In this example we computed the density, formation energy, mean nearest-neighbour distance and maximum atomic spin moment of 8 crystals of space group Fm-3m. Every calculation used PBEsol and was run in the unnamed plane-wave code.

```
crystal    density (g/cm³)  formation energy (eV/atom)  mean nearest-neighbour distance (Å)  max. spin moment of an atom (μB)
Ni7Au                 11.2                       0.083                               2.5177                              0.70
CoPt7                 20.2                      -0.024                               2.7435                              2.11
Ba2TlRuO6              7.9                      -1.739                               2.1687                              1.63
Ba2InOsO6              8.2                      -2.022                               2.1665                              1.27
Ba2AlRuO6              6.8                      -2.359                               2.1179                              1.46
Pr2TiMnO6              7.2                      -2.905                               2.0476                              2.15
La2TiMnO6              7.0                      -2.993                               2.0656                              1.16
HfVF6                  4.3                      -3.264                               2.0063                              2.31
```

Next we compared the mean nearest-neighbour distance with the formation energy. Crystals with a larger mean nearest-neighbour distance mostly had a higher formation energy as well, though not in every case. The trend did not hold for every pair. CoPt7 had the larger mean nearest-neighbour distance (2.7435 Å against 2.5177 Å), yet its formation energy (-0.024 eV/atom) was lower than that of Ni7Au (0.083 eV/atom). The 5 crystals that contain oxygen had a mean formation energy of -2.404 eV/atom. For the other crystals the mean was -1.068 eV/atom. The highest formation energy in the table belonged to Ni7Au, with 0.083 eV/atom, and the lowest to HfVF6, with -3.264 eV/atom.